### Table of estimated Vickers hardness and elastic constant C11 for crystals of two elements

For 16 crystals of two elements, the table gives the estimated Vickers hardness and elastic constant C11 as calculated with GFN1-xTB in tblite.

| crystal | structure | estimated Vickers hardness (GPa) | C11 (GPa) |
|---|---|---|---|
| SiSn2 | P3m1 | 2.79 | 88.32 |
| SiGe3 | P-4m2 | 5.45 | 125.27 |
| SiGe | P-3m1 | 5.69 | 137.86 |
| Ge7Sn5 | R3 | 3.52 | 93.86 |
| AlAs | zinc blende | 4.16 | 89.19 |
| AlAs | wurtzite | 4.14 | 106.14 |
| Ge3C | R3m | 4.37 | 117.73 |
| GeC7 | P-43m | 42.38 | 694.45 |
| GeC | zinc blende | 16.39 | 265.83 |
| SiGe | P-6m2 | 5.64 | 133.74 |
| AlAs | Pa-3 | 5.37 | 115.50 |
| SiSn | P-3m1 | 2.35 | 73.52 |
| GeC3 | P-4m2 | 30.37 | 553.63 |
| Ge7Sn | P-43m | 4.54 | 100.90 |
| Ge7C | P-43m | 5.51 | 125.34 |
| Si2Sn | P3m1 | 4.57 | 107.93 |

Crystals with a higher estimated Vickers hardness mostly have a higher elastic constant C11 as well. The tendency fails for Si2Sn against Ge3C: the estimated Vickers hardness of Si2Sn is higher (4.57 GPa versus 4.37 GPa), and still its elastic constant C11 is lower (107.93 GPa versus 117.73 GPa). GeC7 has the highest estimated Vickers hardness in the table, 42.38 GPa, and SiSn has the lowest estimated Vickers hardness, 2.35 GPa. The mean estimated Vickers hardness comes to 19.80 GPa for the 5 crystals that contain carbon, against 4.38 GPa for the rest.